Using the unnamed code with PBEsol, we computed the band gap and density for a set of 9 crystals of three elements, listed in the table that follows. The column with the mean atomic mass needs no calculation, since it follows from the chemical formula.

\begin{tabular}{lrrrr}
\hline
crystal & structure & band gap (eV) & mean atomic mass (u) & density (g/cm³) \\
\hline
Ni6CuS16 & R-3 & 0.0 & 40.4 & 4.54 \\
NiAgO2 & P6\_3/mmc & 0.0 & 49.6 & 7.43 \\
Mg9BiSb5 & P31m & 0.2 & 69.1 & 4.40 \\
FeTeAs & P2\_1/c & 0.6 & 86.1 & 8.23 \\
RbVN2 & I-42d & 0.7 & 41.1 & 4.06 \\
BiBrO & P4/nmm & 2.1 & 101.6 & 8.01 \\
Ga3AlN4 & Cm & 2.2 & 36.5 & 5.45 \\
ScAl2N3 & Cmc2\_1 & 2.9 & 23.5 & 3.40 \\
RbAsF6 & R-3 & 5.4 & 34.3 & 3.63 \\
\hline
\end{tabular}

FeTeAs stands out with the highest density in the table (8.23 g/cm³), and ScAl2N3 has the lowest density (3.40 g/cm³). Sorting the table by density shows that the mean atomic mass mostly increases along with it, in the sense that a higher density tends to go with a higher mean atomic mass. Not every crystal fits, though. Ga3AlN4 has a density of 5.45 g/cm³ against 4.40 g/cm³ for Mg9BiSb5, but its mean atomic mass, at 36.5 u, is lower than the 69.1 u of Mg9BiSb5. The volume per atom of Mg9BiSb5 is 26.1 Å³, compared with 11.1 Å³ for Ga3AlN4. That extra room is why Mg9BiSb5 ends up less dense, despite its heavier atoms. The mean density is 4.30 g/cm³ among the 3 crystals that contain nitrogen and 6.04 g/cm³ among the rest.